**Calculated band gaps of crystals of space group Cmc2_1**

The table below lists the band gaps of 10 crystals of space group Cmc2_1, calculated at the PBE0@PBE level with GPAW 26.7.0. The crystal structures used in these calculations had previously been relaxed at the PBE level. The column of mean atomic masses is derived from the formulas and is not a result of the calculations.

```
crystal  band gap (eV)  mean atomic mass (u)
Al2BN3            6.66                  17.8
Cs2Se3            2.29                 100.5
HfGeTe4           1.51                 126.9
SiSb2O5           4.57                  44.0
SrMgF4            9.63                  31.3
Cd3Se2S           2.13                  87.9
Si2N2O            7.14                  20.0
Ge2N2O            4.74                  37.9
SiAs2O5           5.36                  32.2
K2S3              3.02                  34.9
```

The largest band gap in the table is found for SrMgF4, at 9.63 eV, and the smallest for HfGeTe4, at 1.51 eV. In general, a larger band gap goes along with a lower mean atomic mass in this set. This trend does not hold for every pair, however. Of SrMgF4 and Al2BN3, SrMgF4 has the larger band gap (9.63 eV against 6.66 eV), yet its mean atomic mass (31.3 u) is higher than that of Al2BN3 (17.8 u).